Using PET-MAD-S 1.6 in UPET, we calculated the volume per atom and density of 10 crystals of space group Cc, and the results are collected in the table below. The mean atomic mass needs no calculation of this kind, as it follows from the formula alone.

| crystal | volume per atom (Å³) | mean atomic mass (u) | density (g/cm³) |
|---|---|---|---|
| SiO2 | 14.953 | 20 | 2.2 |
| SnSiO4 | 17.133 | 35 | 3.4 |
| Ga2BP3 | 16.889 | 41 | 4.0 |
| AlAgSeS | 22.822 | 61 | 4.5 |
| AlGaInAs2P | 23.680 | 65 | 4.6 |
| Si5GeSb8 | 30.219 | 85 | 4.7 |
| PdPtSi2 | 14.912 | 89 | 10.0 |
| CuPdIr2B2 | 12.038 | 96 | 13.2 |
| BaHfGe2Cl | 25.677 | 99 | 6.4 |
| InAuSn3 | 25.189 | 134 | 8.8 |

A higher density tends to go with a higher mean atomic mass in this table. The trend is not without exceptions. The density of PdPtSi2 is higher than that of BaHfGe2Cl, 10.0 g/cm³ compared with 6.4 g/cm³, but the mean atomic mass of PdPtSi2 is lower: 89 u against 99 u.

One might expect the crystal with heavier atoms to be denser, but BaHfGe2Cl is less dense than PdPtSi2. Its atoms occupy 25.677 Å³ each, against 14.912 Å³, and since density is mass per volume, that difference decides the matter. Another pair that goes against the trend is CuPdIr2B2 and InAuSn3. Although CuPdIr2B2 has a higher density (13.2 g/cm³, against 8.8 g/cm³ for InAuSn3), its mean atomic mass is lower: 96 u as opposed to 134 u. Heavier atoms do not guarantee a denser crystal. InAuSn3 has them, yet its volume per atom, 25.189 Å³, is enough larger than that of CuPdIr2B2, 12.038 Å³, to leave it the less dense of the two. Of all the crystals here, CuPdIr2B2 has the highest density, at 13.2 g/cm³, and SiO2 the lowest density, at 2.2 g/cm³.